### Computed density and volume per atom of crystals of two elements

We calculated the density and volume per atom of 11 crystals of two elements with PBE in the unnamed plane-wave code. The table gives the values. The mean atomic mass was derived from the formula of each crystal rather than calculated.

| crystal | density (g/cm³) | volume per atom (Å³) | mean atomic mass (u) |
|---|---|---|---|
| SiC (Cmm2) | 3.2 | 10.5 | 20.05 |
| Li3F (P-62m) | 1.1 | 15.3 | 9.95 |
| Al4Co (R-3c) | 3.6 | 15.5 | 33.37 |
| KH4 (Pm-3m) | 0.7 | 19.9 | 8.63 |
| Hf4C (P6/mmm) | 9.4 | 25.7 | 145.19 |
| MgF2 (Fd-3m) | 1.3 | 27.3 | 20.77 |
| Zn2Br3 (P-3m1) | 4.4 | 27.8 | 74.09 |
| NaSc (Fd-3m) | 2.0 | 28.8 | 33.97 |
| BiTe (CsCl type) | 9.3 | 30.0 | 168.29 |
| Sr3Os (Cu3Au type) | 6.0 | 31.3 | 113.27 |
| Bi2Se3 (P-62m) | 6.4 | 34.1 | 130.97 |

A larger volume per atom tended to go with a higher mean atomic mass in this set. The tendency did not hold for NaSc and Hf4C. Although the volume per atom of NaSc was larger (28.8 Å³, compared with 25.7 Å³), its mean atomic mass came out lower (33.97 u, compared with 145.19 u). The volume per atom ranged from 10.5 Å³ for SiC to 34.1 Å³ for Bi2Se3, so these two crystals had the smallest and the largest volume per atom in the set.